## Calculated density and band gap of crystals that contain barium

The table lists the density and band gap of 9 crystals that contain barium. All values were calculated with SG4 in VASP 6.6.1.

```
crystal,density (g/cm³),band gap (eV)
BaScGeF (P4/nmm),4.6,0.577
BaTiO3 (P4mm),6.1,1.825
BaTiO3 (Amm2),6.1,2.098
BaGaGeF (P4/nmm),5.8,0.000
BaAlGeF (P4/nmm),5.0,0.000
BaSi2 (CdI2 type),4.4,0.000
BaGe2 (CdI2 type),5.9,0.000
Ba2Al3GaO8 (P3),4.4,3.826
Ba2Cu2O3 (C2/m),5.2,1.750
```

Of the crystals in the table, 4 contain oxygen. For these, the band gap averages 2.375 eV. For the rest, it averages 0.115 eV. In this table, the band gap and the density show no clear relation.